# Calculated mean nearest-neighbour distance and surface energy for films with (0001) faces that contain oxygen

The table below lists the mean nearest-neighbour distance and surface energy of 16 films with (0001) faces that contain oxygen. All values were calculated with SevenNet-l3i5 in SevenNet.

```
crystal,crystal structure,film,mean nearest-neighbour distance (Å),surface energy (J/m²)
GeO2(0001),P3_121,9.6 Å,1.7542,0.5
AlGaO3(0001),R-3,13.3 Å,1.8770,0.9
Lu2O3(0001),P-3m1,5.7 Å,2.2332,0.8
Y2O3(0001),R-3c,15.2 Å,2.2093,1.3
Mg2Pt3O8(0001),R-3m,9.7 Å,2.0439,0.5
SiO2(0001),P3_121,9.2 Å,1.5984,2.2
ZnSnO3(0001),R-3,18.7 Å,2.0316,0.3
SnO2(0001),P3_221,8.5 Å,1.9760,0.4
La2O3(0001),P-3m1,6.0 Å,2.4311,0.6
LuInO3(0001),R-3,9.8 Å,2.1182,1.4
Ce2O3(0001),P-3m1,11.9 Å,2.3701,0.7
GaInO3(0001),R-3,9.5 Å,2.0068,1.0
Ga2O3(0001),R-3c,9.0 Å,1.8957,0.8
TiNiO3(0001),R-3,13.6 Å,1.8880,1.7
MgSiO3(0001),R-3,13.7 Å,1.8256,1.0
ScInO3(0001),R-3,14.3 Å,2.0863,1.0
```

The mean nearest-neighbour distance does not follow the surface energy in any clear way across the crystals listed. Among these crystals the mean nearest-neighbour distance is largest for La2O3(0001) and smallest for SiO2(0001), with values of 2.4311 Å and 1.5984 Å.